We collect here the lattice parameter a, density of states near the Fermi level, Fermi velocity and density of 12 crystals of space group F-43m that contain palladium. Each value was computed with r2SCAN using VASP 6.6.1.

| crystal | a (Å) | DOS within 0.2 eV of the Fermi level (states/eV per atom) | mean Fermi velocity (×10⁵ m/s) | density (g/cm³) |
|---|---|---|---|---|
| InAuPdSn | 6.8484 | 0.510 | 7.7 | 11.103 |
| Zn2AlPd | 6.1020 | 0.188 | 13.5 | 7.723 |
| InAuPdSb | 6.8894 | 0.704 | 5.5 | 10.968 |
| Li2PdSb | 6.3367 | 0.307 | 8.2 | 6.319 |
| LiMgPdSn | 6.4565 | 0.258 | 10.2 | 6.327 |
| Mg2InPd | 6.6303 | 0.233 | 11.7 | 6.149 |
| Mg2AlPd | 6.4064 | 0.238 | 10.8 | 4.598 |
| InAgAuPd | 6.5415 | 0.311 | 12.1 | 12.483 |
| Li2GaPd | 6.0383 | 0.343 | 9.0 | 5.733 |
| Li2InPd | 6.3491 | 0.353 | 9.3 | 6.102 |
| InCd2Pd | 6.7546 | 0.230 | 13.1 | 9.614 |
| Li2AlPd | 6.0697 | 0.350 | 9.0 | 4.375 |

In most cases, a higher density of states near the Fermi level goes with a lower Fermi velocity. The trend does not hold for Li2InPd relative to Li2PdSb. The density of states near the Fermi level is higher for Li2InPd (0.353 states/eV per atom) than for Li2PdSb (0.307 states/eV per atom). The Fermi velocity of Li2InPd (9.3 ×10⁵ m/s) is nonetheless higher than that of Li2PdSb (8.2 ×10⁵ m/s). The comparison of InAgAuPd with LiMgPdSn gives a further counterexample. Although InAgAuPd has a higher density of states near the Fermi level than LiMgPdSn (0.311 states/eV per atom against 0.258 states/eV per atom), its Fermi velocity is higher (12.1 ×10⁵ m/s against 10.2 ×10⁵ m/s).